For 7 crystals of space group Amm2, I calculated the formation energy and net spin moment per atom with PBEsol in VASP, and the results are in the table below. As for the mean atomic mass, that is taken from the formula rather than calculated.

```
crystal	formation energy (eV/atom)	net moment per atom (μB)	mean atomic mass (u)
Co3Pd2RuSi3	-0.5108	0.2	63.88
Ti3Ag5	0.0827	0.3	85.37
NaZr2FeO6	-2.4193	0.5	35.73
Ta2VMn3Sn2	0.0792	0.6	101.88
Fe3NiSi2	-0.3586	0.8	47.07
Y2Mn2AlSb	-0.2903	0.9	72.74
Mn3Ga2Fe3	-0.0769	1.2	58.97
```

On the whole, the mean atomic mass rises with the formation energy in this table. Ti3Ag5 doesn't follow this. Its formation energy is higher than that of Ta2VMn3Sn2 (0.0827 eV/atom against 0.0792 eV/atom), yet its mean atomic mass, 85.37 u, is lower than the 101.88 u of Ta2VMn3Sn2.